# Ionisation energy and minimum direct gap of films that contain strontium

For 11 films that contain strontium the table gives ionisation energy and minimum direct gap, each value calculated at the HSE06@PBE level with GPAW 26.7.0. Before any of this, the structures had been relaxed with a different method, PBE.

\begin{tabular}{lrrrr}
\hline
crystal & crystal structure & film & ionisation energy (eV) & minimum direct gap (eV) \\
\hline
SrF2(111) & fluorite & 13.5 Å & 9.5 & 8.41 \\
BaSrF4(11-20) & R-3m & 6.5 Å & 8.0 & 7.17 \\
SrClF(100) & P4/nmm & 10.4 Å & 7.6 & 6.42 \\
Sr2IBrCl2(11-20) & R3m & 4.8 Å & 7.1 & 5.07 \\
Sr2MgB2O6(100) & C2/m & 12.0 Å & 5.8 & 4.82 \\
Sr2ZrSnO6(100) & I4/m & 8.7 Å & 7.3 & 4.24 \\
SrH2(111) & fluorite & 10.2 Å & 4.8 & 3.91 \\
SrPbTe2(11-20) & R-3m & 4.7 Å & 5.3 & 2.84 \\
SrLiSbS3(001) & P2\_1/c & 12.1 Å & 5.5 & 2.55 \\
SrCdGeTe4(100) & – & 13 Å, Te at the surface & 5.8 & 1.11 \\
Sr4As2O(100) & I4/mmm & 9.7 Å & 3.0 & 1.05 \\
\hline
\end{tabular}

SrF2(111) comes out with the largest minimum direct gap in the table, 8.41 eV, while Sr4As2O(100) has the smallest, 1.05 eV. There is a tendency here: where the minimum direct gap is larger, the ionisation energy is usually higher too. An exception is SrH2(111): its minimum direct gap is larger than that of SrCdGeTe4(100) (3.91 eV against 1.11 eV), yet its ionisation energy is lower (4.8 eV against 5.8 eV). Of the crystals here, 3 contain fluorine. Their mean minimum direct gap is 7.33 eV, against 3.20 eV for the others.